Crystals of space group P2, density and lattice parameter c

I calculated the density and lattice parameter c of 9 crystals of space group P2 with HSE06 in the unnamed code, and the table below lists the results.

```
crystal     density (g/cm³)  c (Å)
Cu5Au5Sn2              13.3  7.532
Ta3Mo3CN5              12.2  6.368
Ta3Mo3C5N              11.8  6.386
Ta3Mo3C4N2             11.9  6.381
TaNbBi2O8               8.6  5.378
Sc2TaNbO8               5.9  5.097
TaNbIn2O8               7.3  5.153
TaNbGa2O8               7.1  4.952
MgMnW2O8                7.1  4.953
```

Crystals with a larger lattice parameter c mostly have a higher density as well, though not in every case. Compare Ta3Mo3C5N and Ta3Mo3CN5. The lattice parameter c of Ta3Mo3C5N is larger (6.386 Å against 6.368 Å), and still its density is lower (11.8 g/cm³ against 12.2 g/cm³). Averaged over the 5 crystals that contain oxygen, the lattice parameter c is 5.107 Å. For the rest it is 6.667 Å.